### Effective hole mass, formation energy and density calculated for crystals that contain lead

The values in the table were obtained from r2SCAN calculations in the unnamed code and cover the effective hole mass, formation energy and density of 11 crystals that contain lead.

| crystal | structure | hole mass (mₑ) | formation energy (eV/atom) | density (g/cm³) |
|---|---|---|---|---|
| SiGeSnPbO8 | Imm2 | 1.5 | -1.74 | 7.183 |
| HfPbO3 | P4/mbm | 0.9 | -2.74 | 10.339 |
| Cu2GePbS4 | I-4 | 0.8 | -0.38 | 5.108 |
| HfSnPb2O6 | Pmm2 | 0.7 | -2.16 | 9.573 |
| Cd2PbTe2Se | Cm | 0.6 | -0.51 | 5.978 |
| Si5PbC6 | P3m1 | 0.6 | 0.09 | 5.046 |
| PbTiO3 | P4mm | 0.5 | -2.56 | 7.599 |
| ScTaPb2O6 | Fm-3m | 0.5 | -2.58 | 9.095 |
| MgNb2Pb3O9 | P-3m1 | 0.5 | -2.29 | 8.242 |
| MnPb3Te2Se2 | Pm | 0.2 | -0.58 | 7.151 |
| Cs2Pb2Br3Cl3 | Pmm2 | 0.2 | -1.68 | 4.342 |

Crystals with a higher formation energy mostly had a lower density. Against this tendency, Cu2GePbS4 had a higher formation energy than Cs2Pb2Br3Cl3 (-0.38 eV/atom against -1.68 eV/atom) but a density that was higher (5.108 g/cm³ against 4.342 g/cm³).